## Table: electron affinity and minimum direct gap for films that contain tin

Here we collect 14 films that contain tin and their electron affinity and minimum direct gap. Every value was calculated with HSE06@PBE, using GPAW. The structures used here come from an earlier relaxation with r2SCAN.

```json
[
  {"crystal": "GeSnTe2(010)", "crystal structure": "Cm", "film": "6.4 Å", "electron affinity (eV)": 4.046, "minimum direct gap (eV)": 1.133},
  {"crystal": "Mg2SnS3(10-10)", "crystal structure": "P-3m1", "film": "6.6 Å", "electron affinity (eV)": 3.272, "minimum direct gap (eV)": 3.070},
  {"crystal": "CdSnP2(110)", "crystal structure": "I-42d", "film": "8.3 Å", "electron affinity (eV)": 4.085, "minimum direct gap (eV)": 1.739},
  {"crystal": "BaSnS2(010)", "crystal structure": "P2_1/c", "film": "12.1 Å", "electron affinity (eV)": 1.679, "minimum direct gap (eV)": 2.674},
  {"crystal": "Rb2SnBr6(111)", "crystal structure": "Fm-3m", "film": "18.4 Å", "electron affinity (eV)": 4.670, "minimum direct gap (eV)": 2.466},
  {"crystal": "Si4GeSn(11-20)", "crystal structure": "P3m1", "film": "8.1 Å, H-capped", "electron affinity (eV)": 3.213, "minimum direct gap (eV)": 1.791},
  {"crystal": "Si2Ge3Sn(100)", "crystal structure": "I-4m2", "film": "4.1 Å, H-capped", "electron affinity (eV)": 2.881, "minimum direct gap (eV)": 2.123},
  {"crystal": "SnS2(110)", "crystal structure": "I-42d", "film": "11.7 Å", "electron affinity (eV)": 4.628, "minimum direct gap (eV)": 2.643},
  {"crystal": "Si3Sn(100)", "crystal structure": "P2/m", "film": "17.1 Å, H-capped", "electron affinity (eV)": 3.691, "minimum direct gap (eV)": 1.015},
  {"crystal": "SnSiO4(110)", "crystal structure": "C222_1", "film": "10.2 Å", "electron affinity (eV)": 5.364, "minimum direct gap (eV)": 4.581},
  {"crystal": "HfSnO4(100)", "crystal structure": "Cmmm", "film": "10.1 Å", "electron affinity (eV)": 5.636, "minimum direct gap (eV)": 2.936},
  {"crystal": "SnC(110)", "crystal structure": "zinc blende", "film": "5.4 Å, H-capped", "electron affinity (eV)": 2.087, "minimum direct gap (eV)": 3.315},
  {"crystal": "Cs2SnCl6(111)", "crystal structure": "Fm-3m", "film": "6.0 Å", "electron affinity (eV)": 3.432, "minimum direct gap (eV)": 4.361},
  {"crystal": "Sn2TeSe(11-20)", "crystal structure": "R-3m", "film": "8.7 Å", "electron affinity (eV)": 3.691, "minimum direct gap (eV)": 1.142}
]
```

Of all crystals in the table, HfSnO4(100) has the largest electron affinity (5.636 eV) and BaSnS2(010) the smallest electron affinity (1.679 eV). There is no clear pattern linking the minimum direct gap to the electron affinity in this table.